Using GPAW at the PBEsol level, we calculated the maximum gap near the Fermi level and defect formation energy of 9 sulfur interstitials. The values are listed below.

| crystal | crystal structure | defect | max. gap near the Fermi level (eV) | defect formation energy (eV) |
|---|---|---|---|---|
| MnS | R-3m | S interstitial, cell of 29 atoms | 0.29 | 1.2 |
| Cd2TeS | P-4m2 | S interstitial, cell of 33 atoms | 0.67 | 0.6 |
| CdS | zinc blende | S interstitial, cell of 33 atoms | 0.71 | 1.5 |
| AlGaS3 | C2/m | S interstitial, cell of 31 atoms | 0.78 | 1.6 |
| CdZnS2 | P3m1 | S interstitial, cell of 33 atoms | 0.99 | 1.5 |
| Tl3SbS3 | R3m | S interstitial, cell of 29 atoms | 1.04 | 0.4 |
| NaS | P6_3/mmc | S interstitial, +1% biaxial strain in the (0001) plane, cell of 33 atoms | 1.26 | 2.3 |
| Zn2BeCdS4 | P3m1 | S interstitial, cell of 33 atoms | 1.68 | 1.4 |
| Na2S | antifluorite | S interstitial, cell of 49 atoms | 1.98 | 0.8 |

For this set of crystals, the defect formation energy neither rises nor falls consistently with the maximum gap near the Fermi level. At the top of the range for maximum gap near the Fermi level is the S interstitial in Na2S, with 1.98 eV. At the bottom is the S interstitial in MnS, with 0.29 eV.

The defect energies are for neutral defects, with atoms exchanged with the pure elements.